## Values of density and mean nearest-neighbour distance in crystals of space group P4/mmm

We computed the density and mean nearest-neighbour distance of 11 crystals of space group P4/mmm at the MACE-MPA-0 level in MACE, and the table gathers the values. Unlike the calculated values, the mean atomic mass comes from the formula rather than from the calculations. Whether all of these crystals can actually be made is not something these calculations can answer, and some of them are purely hypothetical.

```
crystal    density (g/cm³)  mean atomic mass (u)  mean nearest-neighbour distance (Å)
TlPd5Se               11.1                   116                                2.669
Fe6PtGe                9.9                    75                                2.589
Fe6CoPt                9.8                    74                                2.507
CrCo                   8.5                    55                                2.467
AlCo2Ag                7.9                    63                                2.642
Pb2TeSe                7.8                   155                                3.207
Zr3HfO8                7.1                    48                                2.221
BaSrSb6                6.5                   119                                3.468
LuY2AlN                6.1                    79                                2.553
TiIn2MoO6              6.0                    47                                2.150
LiZn4Bi2P              5.4                    90                                2.647
```

The mean nearest-neighbour distance ranges from 2.150 Å for TiIn2MoO6 to 3.468 Å for BaSrSb6. Crystals with a higher mean atomic mass tend to have a larger mean nearest-neighbour distance as well, though not necessarily without exceptions. One departure concerns LuY2AlN and AlCo2Ag. With 79 u, LuY2AlN has a higher mean atomic mass than AlCo2Ag with 63 u, but its mean nearest-neighbour distance is smaller: 2.553 Å compared with 2.642 Å.